# Table of band gap on the k-point mesh, maximum atomic spin moment and volume per atom for crystals of space group C2/c

This table gives the band gap on the k-point mesh, maximum atomic spin moment and volume per atom of 9 crystals of space group C2/c as calculated with PBE+U in VASP 6.6.1. A gap below 0.1 eV counts as zero.

| crystal | gap on the k-point mesh (eV) | max. spin moment of an atom (μB) | volume per atom (Å³) |
|---|---|---|---|
| Mn2FeF9 | 1.70 | 4.5 | 15.8 |
| MnBO3 | 0.35 | 4.0 | 9.5 |
| NaMnMo2O8 | 0.74 | 3.9 | 12.1 |
| CsCrCuF6 | 0.32 | 2.9 | 16.2 |
| K2Co3O4 | 1.48 | 2.6 | 15.0 |
| Cs2Co3O4 | 1.98 | 2.6 | 17.3 |
| Rb2Co3O4 | 1.54 | 2.6 | 16.0 |
| SrVF5 | 2.55 | 1.9 | 16.8 |
| VRu2O6 | 0.00 | 1.5 | 10.8 |

The largest band gap on the k-point mesh in this set belongs to SrVF5 (2.55 eV) and the smallest to VRu2O6 (0.00 eV). The band gap on the k-point mesh and the volume per atom move mostly in the same direction: a larger band gap on the k-point mesh usually goes with a larger volume per atom. The band gap on the k-point mesh of K2Co3O4 is larger than that of CsCrCuF6, 1.48 eV compared with 0.32 eV, and still its volume per atom is smaller: 15.0 Å³ for K2Co3O4, 16.2 Å³ for CsCrCuF6. The band gap on the k-point mesh increases step by step in the series K2Co3O4 1.48 eV, Rb2Co3O4 1.54 eV, Cs2Co3O4 1.98 eV, in which one element descends through its group.